### Crystals of space group P3m1 that contain sulfur: band gaps

For 15 crystals of space group P3m1 that contain sulfur, the table lists band gaps as calculated at the GLLB-SC level in GPAW 26.7.0. I took the structures from an earlier relaxation at the PBE level. The mean atomic mass column comes from the formula alone, not from the calculations.

| crystal | mean atomic mass (u) | band gap (eV) |
|---|---|---|
| ZnBeS2 | 34.63 | 4.88 |
| MgCdSeS | 61.94 | 3.11 |
| Mg2Zn2SeS3 | 44.32 | 3.11 |
| MgZn2SeS2 | 49.69 | 3.09 |
| Zn8SeS7 | 51.65 | 2.66 |
| Tl9SbAs2S9 | 114.26 | 2.60 |
| Zn4SeS3 | 54.58 | 2.56 |
| Zn3SeS2 | 56.54 | 2.56 |
| MgCd2SeS2 | 65.37 | 2.24 |
| ZnCd3SeS3 | 72.22 | 2.18 |
| Zn2Hg2SeS3 | 88.39 | 0.87 |
| Zn3TeSeS | 72.46 | 0.84 |
| MgHg2SeS2 | 94.76 | 0.83 |
| Ge2SnTeS2 | 75.95 | 0.80 |
| Zn2TeS | 72.60 | 0.77 |

The band gap is largest for ZnBeS2 and smallest for Zn2TeS. On the whole, the band gap falls as the mean atomic mass rises, though not for every pair. Tl9SbAs2S9 and Zn3TeSeS go against this: Tl9SbAs2S9 has the higher mean atomic mass of the two (114.26 u against 72.46 u), yet its band gap is larger (2.60 eV against 0.84 eV).